**The density, mean nearest-neighbour distance and formation energy of crystals that contain titanium**

For this report, the density, mean nearest-neighbour distance and formation energy of 10 crystals that contain titanium were calculated with r2SCAN using the unnamed plane-wave code, and the results are collected in the following table.

| crystal | structure | density (g/cm³) | mean nearest-neighbour distance (Å) | formation energy (eV/atom) |
|---|---|---|---|---|
| TiTa3C4 | Cmmm | 12.18 | 2.210 | -0.8599 |
| Ti2W3N5 | P-6m2 | 11.96 | 2.149 | -0.9584 |
| HfTi3CN3 | P4mm | 7.59 | 2.105 | -1.7233 |
| Ti6TaCu4Mo | I4/mmm | 7.51 | 2.686 | -0.0280 |
| TiMoN | I4_1md | 7.30 | 2.062 | -0.9127 |
| Zr2Ti2SiGe | C2/m | 5.79 | 2.652 | -0.6925 |
| Ti4CoNi3Si4 | Pm | 5.77 | 2.378 | -0.8425 |
| Sr2ZrTiO6 | Pmm2 | 5.13 | 2.086 | -3.4855 |
| Ti6AlInC2 | P4/mmm | 5.09 | 2.266 | -0.6927 |
| Mg4TiSiO8 | F-43m | 3.59 | 1.831 | -3.0813 |

Of all the crystals in the table, Ti6TaCu4Mo has the highest formation energy at -0.0280 eV/atom, while Sr2ZrTiO6 has the lowest formation energy at -3.4855 eV/atom. The mean nearest-neighbour distance and the formation energy appear to be linked, since a larger mean nearest-neighbour distance generally comes with a higher formation energy in this set.

HfTi3CN3 does not follow this trend, however: its mean nearest-neighbour distance is larger than that of TiMoN (2.105 Å against 2.062 Å), yet its formation energy, -1.7233 eV/atom, is lower than the -0.9127 eV/atom of TiMoN. With a mean nearest-neighbour distance of 2.062 Å, TiMoN is very close to Sr2ZrTiO6 at 2.086 Å, yet the formation energy of TiMoN is -0.9127 eV/atom compared with -3.4855 eV/atom for Sr2ZrTiO6.